The table below lists the elastic constant C13 and minimum optical phonon frequency of 8 crystals that contain silicon. All values were calculated with PET-OMAD-S using UPET.

| crystal | structure | C13 (GPa) | min. optical phonon at Γ (cm⁻¹) |
|---|---|---|---|
| Mg3ZnSi2O8 | R-3m | 106.8 | 138.6 |
| Ru4Si3Ge | R3 | 113.9 | 132.8 |
| ZrNbSiC | R3m | 120.5 | 151.7 |
| W2Si3C5 | R3m | 142.5 | 62.9 |
| YCo2Si2 | I4/mmm | 94.2 | 174.7 |
| BSi2Sb | I-42d | 70.1 | 112.6 |
| TiTaSiC | R3m | 130.1 | 148.9 |
| Si2Ge3Sn | I-4m2 | 47.7 | 53.0 |

Among the crystals listed, YCo2Si2 has the highest minimum optical phonon frequency, at 174.7 cm⁻¹, whereas the lowest minimum optical phonon frequency, 53.0 cm⁻¹, belongs to Si2Ge3Sn. The minimum optical phonon frequency and the elastic constant C13 do not appear to be related in any clear way for the crystals listed here.